Calculated shear modulus and longitudinal speed of sound of crystals that contain selenium

Using UPET at the PET-OMat-S level, we calculated the shear modulus and longitudinal speed of sound of 14 crystals that contain selenium. The table summarizes the results.

```
crystal             shear modulus (GPa)  longitudinal speed of sound (km/s)
In2CuAgSe2S2 (P-4)                   18                                3.88
FeCo8Se8 (Fm-3m)                     40                                4.62
Zn3PbTe2SeS (Cm)                     13                                3.08
Mg3HgSe2S2 (Cmm2)                    16                                4.18
CoHSe2 (Cmcm)                        23                                4.46
Hg6Se5S (P3m1)                       15                                2.86
CdPbSe2 (R-3m)                       22                                3.33
Pt4Se3S (P-1)                        38                                3.96
MgCd2Te2Se (P3m1)                    14                                3.37
Na3BSeS2 (C2/c)                      11                                3.58
Rb4MoSeS3 (R3m)                       7                                2.64
Lu2Se3 (Immm)                        27                                3.40
Zn3HgSeS3 (P3m1)                     25                                4.16
ZnIn2Te2Se2 (Fmm2)                   15                                3.01
```

At the extremes of shear modulus lie FeCo8Se8, with 40 GPa, and Rb4MoSeS3, with 7 GPa. Crystals with a higher longitudinal speed of sound tend to have a higher shear modulus as well. The trend does not hold for Mg3HgSe2S2 and Lu2Se3. Although the longitudinal speed of sound of Mg3HgSe2S2 is higher (4.18 km/s versus 3.40 km/s), its shear modulus, 16 GPa, is lower than that of Lu2Se3, 27 GPa.